Crystals of three elements: minimum direct gaps

This table holds the minimum direct gaps of 16 crystals of three elements. The numbers come from TASK calculations run in GPAW 26.7.0. The crystal structures were relaxed beforehand with another method, PBEsol. The mean atomic mass is not a calculated result. It follows from the formula.

```
crystal    structure  minimum direct gap (eV)  mean atomic mass (u)
ZnPbTe2          R3m                    2.358                 131.9
GaInSb2        P-4m2                    0.454                 107.0
CsLaS2          R-3m                    4.031                  84.0
Ga3In2As5         C2                    1.157                  81.3
Mg3Cd3As4      P-42m                    1.031                  71.0
HfZnN2      I4_1/amd                    2.636                  68.0
Na3SbSe4       I-43m                    1.702                  63.3
LuGaO3          P3m1                    2.248                  58.5
ZrHfO4         P-4m2                    5.606                  55.6
GaInN2         P-4m2                    1.169                  53.1
K3TeF          Pm-3m                    5.182                  52.8
Hf3Si3N8          C2                    2.785                  52.3
Al2BAs3         Imm2                    1.795                  48.3
InAlN2         P-4m2                    2.111                  42.5
SiGe5N8          I-4                    3.538                  35.9
Sc2AlN3       I4/mmm                    1.172                  26.5
```

Knowing the minimum direct gap of a crystal in this table does not help you guess its mean atomic mass.